Crystals of space group P2_1/m, calculated minimum optical phonon frequency, shear modulus, maximum zone-centre phonon frequency without LO shift and density

This table contains 14 crystals of space group P2_1/m and their minimum optical phonon frequency, shear modulus, maximum zone-centre phonon frequency without LO shift and density, each calculated with PET-OMat-S in UPET.

```
crystal,min. optical phonon at Γ (cm⁻¹),shear modulus (GPa),"max. phonon at Γ, no LO shift (cm⁻¹)",density (g/cm³)
CdSn2Te2Se,32.0,12.89,138.1,6.328
AlBiS3,42.2,23.29,408.3,4.588
PdPtSi2,45.1,64.71,386.3,9.760
TiPdSi2,81.9,41.39,456.5,5.765
AgMo,93.9,54.16,218.8,10.105
NiRuGe2,94.8,56.57,264.1,8.758
MoSiGe,110.5,104.95,406.9,7.171
Ru2SiGe,111.1,87.99,384.4,8.774
TiMo2,126.5,61.70,235.6,8.323
TiCo2MoSi2,141.6,110.49,435.1,6.880
ZrNbSi2,147.1,96.56,417.0,6.016
WMoSi4,147.9,160.29,427.8,7.966
TiVSi4,168.8,85.35,446.6,4.260
Ti2BC,214.1,135.20,744.5,4.635
```

In most cases, a higher maximum zone-centre phonon frequency without LO shift goes with a lower density. PdPtSi2 and CdSn2Te2Se run against this tendency: PdPtSi2 has the higher maximum zone-centre phonon frequency without LO shift (386.3 cm⁻¹ against 138.1 cm⁻¹), yet its density is higher (9.760 g/cm³ against 6.328 g/cm³). AlBiS3 and MoSiGe have nearly the same maximum zone-centre phonon frequency without LO shift (408.3 cm⁻¹ and 406.9 cm⁻¹), but their density differs clearly: 4.588 g/cm³ against 7.171 g/cm³. At 10.105 g/cm³, the density of AgMo is the highest in the set. That of TiVSi4, 4.260 g/cm³, is the lowest.